Listed here are 8 crystals of space group P-4m2 that contain chromium with their density and volume per atom, each obtained from a MACE-MPA-0 calculation in MACE 0.3.16.

\begin{tabular}{lrr}
\hline
crystal & density (g/cm³) & volume per atom (Å³) \\
\hline
Cr3Fe3Ni2P2 & 6.191 & 13.49 \\
CrFeNi3Pt3 & 13.579 & 13.29 \\
TiV3Cr8 & 6.655 & 12.82 \\
Cr3Ga2Fe3C2 & 7.218 & 11.20 \\
CrMo5Si2 & 8.395 & 14.54 \\
Cr3Fe3Ni2N2 & 7.364 & 10.57 \\
Mn3Zn2Cr3C2 & 6.763 & 11.68 \\
CrFe2Co2Ni7 & 8.567 & 11.18 \\
\hline
\end{tabular}

In this table, density and volume per atom show no clear relation to each other. Dividing the mean atomic mass by the volume per atom yields the density. If mass is given in u and volume in Å³, the factor 1.6605 turns it into g/cm³. Ranked by density, CrFeNi3Pt3 stands at the top with 13.579 g/cm³ and Cr3Fe3Ni2P2 at the bottom with 6.191 g/cm³.